# Properties of films that contain silicon: minimum direct gap and electron affinity

For 8 films that contain silicon, the minimum direct gap and electron affinity were computed with HSE06@PBE using GPAW, and the results are given in the table. The geometries come from an earlier relaxation with r2SCAN.

| crystal | crystal structure | film | minimum direct gap (eV) | electron affinity (eV) |
|---|---|---|---|---|
| Y2Si2O7(010) | P2_1/c | 10.8 Å | 5.8 | 1.862 |
| SiO2(0001) | P3_221 | 7.3 Å | 5.7 | 4.169 |
| SiSn(11-20) | wurtzite | 4.2 Å, H-capped | 3.7 | 2.454 |
| SiGe2(101) | I4_1/amd | 3.9 Å, H-capped | 2.9 | 2.586 |
| ZnSiP2(110) | I-42d | 3.8 Å | 2.3 | 4.045 |
| HfSiC2(11-20) | P3m1 | 8.4 Å | 2.1 | 2.197 |
| SiGe(110) | zinc blende | 7.9 Å, H-capped | 1.8 | 3.038 |
| SiGe3(11-20) | R3m | 7.9 Å, H-capped | 1.8 | 3.011 |

For the 3 crystals that contain germanium, the mean minimum direct gap comes to 2.2 eV, whereas the other crystals average 3.9 eV. Knowing the minimum direct gap of a crystal in this table gives little indication of its electron affinity.